In this experiment the distance to the site's neighbours and change in volume per atom of 15 hydrogen-doped crystals were computed with PBEsol, and the unnamed code was used for all runs. The table collects the results.

| crystal | crystal structure | defect | mean distance to neighbours (Å) | change in volume (%) |
|---|---|---|---|---|
| SnO2 | Pbcn | H-doped, cell of 24 atoms | 2.17 | 2.2 |
| Ge | P6_3/mmc | H-doped, cell of 48 atoms | 2.35 | -2.3 |
| Nb2O5 | C2/c | H-doped, cell of 28 atoms | 2.17 | 0.4 |
| TiO2 | I4_1/amd | H-doped, cell of 30 atoms | 2.04 | -0.1 |
| BaZrO3 | cubic perovskite | H-doped, cell of 40 atoms | 2.17 | 0.0 |
| RuO2 | Pa-3 | H-doped, cell of 24 atoms | 1.97 | -0.5 |
| SrTiO3 | I4/mcm | H-doped, cell of 40 atoms | 2.04 | 0.3 |
| CaO | rock salt | H-doped, cell of 54 atoms | 2.48 | 0.2 |
| SiGe | zinc blende | H-doped, cell of 54 atoms | 2.34 | -1.5 |
| HfGeO4 | P6_3mc | H-doped, cell of 36 atoms | 1.94 | 0.7 |
| TiIrO4 | Cmmm | H-doped, cell of 24 atoms | 1.93 | -0.6 |
| Ta3NbO10 | Amm2 | H-doped, cell of 28 atoms | 1.94 | 0.2 |
| PbTiO3 | P4mm | H-doped, cell of 30 atoms | 2.01 | -3.1 |
| CaSiO3 | cubic perovskite | H-doped, cell of 40 atoms | 1.83 | 1.4 |
| GeSnO4 | P2/c | H-doped, cell of 24 atoms | 2.10 | 2.3 |

The change in volume per atom spans from -3.1 % for H-doped PbTiO3 to 2.3 % for H-doped GeSnO4. In these data the change in volume per atom does not follow the distance to the site's neighbours in any evident way.